Below are the minimum optical phonon frequency, elastic constant C12 and formation energy of 9 crystals that contain strontium. The calculations used PET-MAD-S 1.6 as implemented in UPET.

| crystal | structure | min. optical phonon at Γ (cm⁻¹) | C12 (GPa) | formation energy (eV/atom) |
|---|---|---|---|---|
| SrHfBr2 | P-3m1 | 50 | 32.3 | -0.8057 |
| BaSrCl4 | P4/mmm | 73 | 31.2 | -2.9237 |
| SrCa2F6 | P-3m1 | 94 | 54.4 | -4.2581 |
| SrCa2F6 | I4/mmm | 105 | 62.6 | -4.2584 |
| BaSrMg4P4 | P-3m1 | 69 | 26.6 | -1.1517 |
| BaSrHgAs2 | P3m1 | 53 | 32.8 | -0.9503 |
| SrLa | WC type | 44 | 15.6 | 0.1278 |
| SrCdSi | P-6m2 | 103 | 33.9 | -0.4101 |
| BaSrF4 | R-3m | 81 | 46.9 | -4.2336 |

There is a tendency for the elastic constant C12 to be higher when the minimum optical phonon frequency is higher. BaSrCl4 and BaSrHgAs2 run counter to this tendency. The minimum optical phonon frequency of BaSrCl4 (73 cm⁻¹) exceeds that of BaSrHgAs2 (53 cm⁻¹), whereas the elastic constant C12 of BaSrCl4 (31.2 GPa) is lower than that of BaSrHgAs2 (32.8 GPa). The minimum optical phonon frequency hardly separates SrCa2F6 (I4/mmm) (105 cm⁻¹) from SrCdSi (103 cm⁻¹). Their elastic constants C12, 62.6 GPa and 33.9 GPa, are clearly apart. The elastic constant C12 is highest for SrCa2F6 (I4/mmm), at 62.6 GPa, and lowest for SrLa, at 15.6 GPa.